Calculated Drude plasma energy, product of resistivity and mean free path and formation energy of crystals of three elements

Listed below are the Drude plasma energy, product of resistivity and mean free path and formation energy of 6 crystals of three elements, as calculated using PBEsol and the VASP code.

\begin{tabular}{lrrrr}
\hline
crystal & structure & Drude plasma energy (eV) & resistivity × mean free path (×10⁻¹⁶ Ω m²) & formation energy (eV/atom) \\
\hline
CoCu2Mo & P4mm & 4.9 & 10.2 & 0.1428 \\
RuWN2 & P3m1 & 4.8 & 9.7 & 0.0333 \\
TaNbMo2 & Cmm2 & 7.4 & 7.2 & -0.0692 \\
TaAl2Rh & P4/mmm & 5.3 & 11.0 & -0.4596 \\
HfNbC2 & R-3m & 5.7 & 10.5 & -0.8597 \\
ScHfB4 & Immm & 5.4 & 12.7 & -1.0078 \\
\hline
\end{tabular}

As a rule, though not without exceptions, crystals whose product of resistivity and mean free path is larger have a lower formation energy. Not all crystals follow this pattern. The product of resistivity and mean free path is larger for CoCu2Mo (10.2 ×10⁻¹⁶ Ω m²) than for TaNbMo2 (7.2 ×10⁻¹⁶ Ω m²), whereas the formation energy of CoCu2Mo (0.1428 eV/atom) is higher than that of TaNbMo2 (−0.0692 eV/atom). The formation energy is highest for CoCu2Mo (0.1428 eV/atom) and lowest for ScHfB4 (−1.0078 eV/atom).